Films that contain oxygen compared by band gap and surface energy

The table lists the band gap and surface energy of 13 films that contain oxygen, calculated with PBE in VASP.

| crystal | crystal structure | film | band gap (eV) | surface energy (J/m²) |
|---|---|---|---|---|
| MgO(110) | rock salt | 9.0 Å | 2.0 | 2.2 |
| ZrHfO4(100) | Cmmm | 3.5 Å | 0.0 | 1.9 |
| MgZn3O4(11-20) | R-3m | 4.6 Å | 0.0 | 1.7 |
| Ga2O3(001) | C2/m | 17.1 Å | 0.9 | 1.0 |
| HfSnO4(010) | P2_1/m | 7.0 Å | 2.8 | 1.0 |
| CoSbO4(100) | I-4m2 | 5.9 Å | 0.0 | 0.9 |
| Mg3Zn2O5(010) | Immm | 4.3 Å | 2.2 | 0.8 |
| MgZnO2(100) | C2/m | 12.9 Å | 2.2 | 0.7 |
| Ce2BiO2(101) | I4/mmm | 3.9 Å | 0.0 | 0.7 |
| Ni2O3(0001) | R-3c | 4.4 Å | 0.4 | 0.7 |
| Ca3Cu2Cl2O4(101) | I4/mmm | 3.8 Å | 0.0 | 0.7 |
| VCrO4(110) | I4_1md | 6.8 Å | 0.3 | 0.6 |
| CaPbO2(100) | Pmma | 9.8 Å | 1.3 | 0.3 |

Mean band gap: 1.6 eV for the 4 crystals that contain magnesium, 0.6 eV for the rest. These data show no clear trend of surface energy with band gap.